Calculations with TASK in GPAW supplied the band gaps shown for the 11 crystals that contain zinc in this table. All structures were first relaxed with r2SCAN, and the properties were then calculated on those geometries. No calculation lies behind the mean atomic mass, which is determined by the composition given in the formula.

```
crystal    structure  band gap (eV)  mean atomic mass (u)
Sr2ZnN2       I4/mmm            1.8                 53.73
Ca2ZnN2       I4/mmm            1.5                 34.71
Zn2GeSnO6         R3            2.9                 41.81
ZnPbSe2       Pmn2_1            2.3                107.63
Ca2ZnP2       I4/mmm            1.2                 41.50
Zn2TeSe         P3m1            1.8                 84.33
ZnBeSe2       Pmn2_1            3.8                 58.08
Zn3TeS2        I-4m2            2.6                 64.64
Zn4SeS3         Pmm2            3.4                 54.58
Ca2ZnAs2      I4/mmm            1.2                 59.08
HfZnN2          R-3m            2.4                 67.97
```

No consistent pattern links the mean atomic mass to the band gap among these crystals. Averaged over the 3 crystals that contain calcium, the band gap is 1.3 eV, against 2.6 eV for the rest.